The table lists the maximum atomic spin moment and distance to the site's neighbours of 8 point defects in crystals that contain titanium, calculated with PBEsol in VASP.

```
crystal     crystal structure                      defect  max. spin moment of an atom (μB)  mean distance to neighbours (Å)
NaTiBrN                   R3m                       25% S                               0.4                             3.04
PbTiO3                   P4mm                      25% In                               0.4                             2.56
HfTiO4                   C2/m                    16.7% Bi                               0.2                             2.21
Ti2N2O                     Cc                       25% C                               0.3                             2.14
HfTiAl4O10               Amm2                        5% N                               0.4                             2.09
TiVO4                    Cmmm  Nb-doped, cell of 24 atoms                               1.2                             1.98
SrCaTi2O6                Cmcm                    12.5% Fe                               1.7                             1.90
TiNbH4                   R-3m  Mn-doped, cell of 24 atoms                               1.4                             1.79
```

There is a tendency for the distance to the site's neighbours to be smaller when the maximum atomic spin moment is larger. The tendency does not hold for NaTiBrN with 25% S and HfTiO4 with 16.7% Bi. Although NaTiBrN with 25% S has a larger maximum atomic spin moment (0.4 μB against 0.2 μB), its distance to the site's neighbours of 3.04 Å is larger than the 2.21 Å of HfTiO4 with 16.7% Bi. PbTiO3 with 25% In and Ti2N2O with 25% C also go against the tendency. With 0.4 μB, PbTiO3 with 25% In has a larger maximum atomic spin moment than Ti2N2O with 25% C with 0.3 μB. Its distance to the site's neighbours is nevertheless larger: 2.56 Å against 2.14 Å.